**Table of point defects in crystals that contain titanium with computed density of states near the Fermi level and distance to the site's neighbours**

The table below lists density of states near the Fermi level and distance to the site's neighbours for 11 point defects in crystals that contain titanium, all calculated with PBEsol in the unnamed plane-wave code.

```
crystal,crystal structure,defect,DOS within 0.4 eV of the Fermi level (states/eV per atom),mean distance to neighbours (Å)
TiS,NiAs type,"V-doped, cell of 36 atoms",0.575,2.42
HfTiSi2,Pmn2_1,12.5% Zr,0.348,2.73
Ti2AlN,P6_3/mmc,"F-doped, cell of 32 atoms",0.465,2.20
TiPtSi2,Pm,"Au-doped, cell of 32 atoms",0.586,2.73
TiTaC2,R-3m,"V-doped, cell of 32 atoms",0.309,2.15
Ti3Nb2CN4,Cm,16.7% Ta,0.398,2.16
TiPt8,I4/mmm,4.17% Au,0.824,2.79
TiN,rock salt,"Pd-doped, cell of 54 atoms",0.380,2.28
ZrTiCu2,Cm,16.7% Ag,0.992,2.71
TiWO5,Pmn2_1,10% F,0.228,2.01
ZrHfTi4N6,C2/m,8.33% C,0.364,2.17
```

The density of states near the Fermi level runs from 0.228 states/eV per atom for TiWO5 with 10% F up to 0.992 states/eV per atom for ZrTiCu2 with 16.7% Ag. The distance to the site's neighbours and the density of states near the Fermi level move in the same direction for most of these crystals, with a larger distance to the site's neighbours generally meaning a higher density of states near the Fermi level.

Look at HfTiSi2 with 12.5% Zr and F-doped Ti2AlN to see that the rule is not strict: HfTiSi2 with 12.5% Zr has a larger distance to the site's neighbours (2.73 Å against 2.20 Å), but a lower density of states near the Fermi level (0.348 states/eV per atom against 0.465 states/eV per atom). Although Au-doped TiPtSi2 and ZrTiCu2 with 16.7% Ag share nearly the same distance to the site's neighbours, 2.73 Å and 2.71 Å, their densities of states near the Fermi level of 0.586 states/eV per atom and 0.992 states/eV per atom are clearly different.